**Crystals of space group P-3m1: band gaps**

We used VASP 6.6.1 with SCAN to calculate the band gaps of 10 crystals of space group P-3m1. The table shows the values. Before these calculations, the structures were relaxed with r2SCAN. The mean atomic mass needs no calculation. It follows from the formula.

| crystal | band gap (eV) | mean atomic mass (u) |
|---|---|---|
| Ca4Nb2O9 | 3.5 | 32.67 |
| SnSiO4 | 2.4 | 35.13 |
| Sr4Nb2O9 | 3.5 | 45.35 |
| Ba4Nb2O9 | 3.5 | 58.61 |
| Zr2HfS6 | 0.2 | 61.48 |
| Ba2CaHf3O9 | 4.1 | 66.28 |
| Zn2PbS3 | 0.3 | 72.36 |
| HfNbAlC | 0.0 | 77.60 |
| Ru3Mo2 | 0.0 | 99.02 |
| Pt3Mo2 | 0.0 | 155.43 |

Where the mean atomic mass is higher, the band gap is usually smaller. An exception is Ba2CaHf3O9. Its mean atomic mass is higher than that of SnSiO4 (66.28 u against 35.13 u), but its band gap is larger: 4.1 eV against 2.4 eV. For the 5 crystals that contain oxygen, the mean band gap is 3.4 eV, against 0.1 eV for the rest.